## Table of density of states near the Fermi level, minimum optical phonon frequency and volume per atom: crystals of three elements

The table below lists the density of states near the Fermi level, minimum optical phonon frequency and volume per atom of 9 crystals of three elements, all calculated with PBE in the unnamed plane-wave code.

| crystal | structure | DOS within 0.2 eV of the Fermi level (states/eV per atom) | min. optical phonon at Γ (cm⁻¹) | volume per atom (Å³) |
|---|---|---|---|---|
| SrAg2Hg | Cmcm | 0.407 | 40 | 25.4 |
| Mg2AgPd | P4/mmm | 0.350 | 94 | 17.4 |
| CaPd2P2 | I4/mmm | 0.375 | 71 | 17.0 |
| LuNi2Ge2 | I4/mmm | 0.648 | 69 | 15.9 |
| ZrW2N3 | I4/mmm | 0.519 | −102 | 10.8 |
| Al2NiRu | P4/mmm | 0.357 | 158 | 12.9 |
| Li2VF6 | P-31m | 0.646 | −614 | 10.5 |
| ZrSnTe | P4/nmm | 0.255 | 76 | 24.7 |
| TaNbC2 | R-3m | 0.346 | 96 | 11.2 |

In general, the minimum optical phonon frequency falls as the density of states near the Fermi level rises, though not in every case. One departure concerns Al2NiRu and ZrSnTe. The density of states near the Fermi level is 0.357 states/eV per atom for Al2NiRu and 0.255 states/eV per atom for ZrSnTe, while the minimum optical phonon frequency is 158 cm⁻¹ and 76 cm⁻¹ respectively, so the minimum optical phonon frequency of Al2NiRu is higher despite the higher density of states near the Fermi level.

Likewise, LuNi2Ge2 has a higher density of states near the Fermi level than ZrW2N3 (0.648 states/eV per atom and 0.519 states/eV per atom, respectively), but a higher minimum optical phonon frequency (69 cm⁻¹ and −102 cm⁻¹). LuNi2Ge2 and Li2VF6 have nearly the same density of states near the Fermi level (0.648 states/eV per atom and 0.646 states/eV per atom) but clearly different minimum optical phonon frequencies (69 cm⁻¹ and −614 cm⁻¹).

Where the table shows a negative phonon frequency, the frequency is in fact imaginary, which signals that the structure is not stable in this form.